## Results for point defects in crystals that contain silicon: density of states near the Fermi level and defect formation energy

For 9 point defects in crystals that contain silicon, density of states near the Fermi level and defect formation energy were calculated with PBE using CP2K 2026.2. The results are given below.

| crystal | crystal structure | defect | DOS within 0.4 eV of the Fermi level (states/eV per atom) | defect formation energy (eV) |
|---|---|---|---|---|
| Ti3NbSi4 | Pmmm | Si vacancy (site 2 of 2), −1.2% biaxial strain in the (001) plane, cell of 31 atoms | 0.63 | 1.883 |
| WSiC2 | P6_3mc | C vacancy (next to 1 Si and 3 W), cell of 31 atoms | 0.40 | 0.052 |
| WSiGe | I4mm | W-on-Ge antisite, cell of 27 atoms | 0.33 | 2.289 |
| Si3C | P3m1 | Si vacancy (site 8 of 9), cell of 35 atoms | 0.16 | -0.083 |
| NiRuSi4 | P4/mmm | Si-on-Ni antisite, cell of 24 atoms | 0.28 | 1.749 |
| W2MoSi6 | Fmmm | Si vacancy (next to 1 Mo, 5 Si and 4 W), cell of 26 atoms | 0.35 | 2.674 |
| Si2GeC | P-4m2 | C interstitial, cell of 33 atoms | 0.19 | 0.657 |
| YNbSi4 | Amm2 | Nb interstitial, cell of 31 atoms | 0.37 | 1.670 |
| Si6Ge5C | P3m1 | Si vacancy (site 3 of 6), cell of 35 atoms | 0.19 | 2.172 |

No clear relation between density of states near the Fermi level and defect formation energy is seen in this table. Of the crystals listed, 4 contain carbon. Their mean density of states near the Fermi level is 0.24 states/eV per atom, against 0.39 states/eV per atom for the others.

Each defect is neutral, and the reference for its energy is the pure elements with which atoms are exchanged.